Calculated density of states near the Fermi level and distance to the site's neighbours for point defects in crystals that contain nickel

Below are density of states near the Fermi level and distance to the site's neighbours for 10 point defects in crystals that contain nickel. All numbers come from PBEsol calculations run in VASP.

| crystal | crystal structure | defect | DOS within 0.4 eV of the Fermi level (states/eV per atom) | mean distance to neighbours (Å) |
|---|---|---|---|---|
| NiPdSi | P-62m | 16.7% Ge | 0.275 | 2.52 |
| ScNi2Sb | Heusler | Ga-doped, cell of 32 atoms | 0.527 | 2.57 |
| Co3NiSi8 | Pm-3m | Cu-doped, cell of 24 atoms | 0.201 | 2.38 |
| CoNiSi4 | P4/mmm | Al-doped, −1% biaxial strain in the (001) plane, cell of 24 atoms | 0.216 | 2.35 |
| HfTi2NiSi4 | Pm | 12.5% Mn | 0.566 | 2.59 |
| Ni2Si | Pnma | 6.25% Au | 0.417 | 2.63 |
| Co3Ni4Cu | P3m1 | 25% Pd | 1.125 | 2.58 |
| NiCu3 | Cu3Au type | 8.33% Mn | 0.472 | 2.51 |
| NiSi2 | I4/mmm | 25% Au, −0.75% biaxial strain in the (001) plane | 0.347 | 2.52 |
| NiSi | Pnma | 12.5% Ga, −0.5% biaxial strain in the (001) plane | 0.262 | 2.47 |

At 2.63 Å, the distance to the site's neighbours of Ni2Si with 6.25% Au is the largest in the set, while Al-doped CoNiSi4 sits at the bottom with 2.35 Å. Broadly, where the density of states near the Fermi level is higher, the distance to the site's neighbours is larger too. Ga-doped ScNi2Sb and Ni2Si with 6.25% Au go against this: Ga-doped ScNi2Sb has the higher density of states near the Fermi level (0.527 states/eV per atom against 0.417 states/eV per atom), yet its distance to the site's neighbours is smaller, 2.57 Å against 2.63 Å.